**The bulk modulus, density, longitudinal speed of sound and maximum zone-centre phonon frequency without LO shift of crystals that contain tin**

Calculated with rigid-ion Morse in LAMMPS 22 Jul 2025, the bulk modulus, density, longitudinal speed of sound and maximum zone-centre phonon frequency without LO shift of 13 crystals that contain tin are set out below.

```
crystal              bulk modulus (GPa)  density (g/cm³)  longitudinal speed of sound (km/s)  max. phonon at Γ, no LO shift (cm⁻¹)
Ba3TiSn2O9 (P4/mmm)                 156             6.83                               6.393                                   681
GeSnO4 (Cmmm)                       247             6.64                               8.040                                   917
Ba3Zr2SnO9 (P4/mmm)                 172             6.52                               6.851                                   835
Ba3Ti2SnO9 (P4/mmm)                 159             6.44                               6.596                                   705
BaCaSn2O6 (P4/mmm)                  156             6.29                               6.615                                   790
SiGeSn2O8 (P2/m)                    253             6.23                               8.265                                   928
Zn4SiSnO8 (F-43m)                   154             6.07                               6.061                                   918
SiGe2SnO8 (Pmmm)                    269             5.94                               8.687                                   989
Ti2SiSnO8 (Pmmm)                    242             4.97                               8.849                                   943
Al2SnO5 (Pnma)                      143             4.62                               7.119                                   940
Mg4SiSnO8 (P2/m)                    157             4.29                               7.758                                   851
SiGeSn2O8 (P-4m2)                    95             2.73                               6.735                                  1023
Si3Sn2O10 (Imm2)                     50             1.93                               6.132                                   989
```

The highest longitudinal speed of sound in the table belongs to Ti2SiSnO8, at 8.849 km/s, and the lowest to Zn4SiSnO8, at 6.061 km/s. Crystals with a higher bulk modulus tend to have a higher longitudinal speed of sound as well. Ba3Ti2SnO9 is an exception: its bulk modulus is higher than that of Al2SnO5 (159 GPa against 143 GPa), yet its longitudinal speed of sound is lower (6.596 km/s against 7.119 km/s). The 4 crystals that contain germanium have a mean longitudinal speed of sound of 7.932 km/s, against 6.930 km/s for the rest. The bulk modulus of Ba3TiSn2O9, 156 GPa, is close to that of Mg4SiSnO8, 157 GPa. Their longitudinal speeds of sound, however, are 6.393 km/s and 7.758 km/s.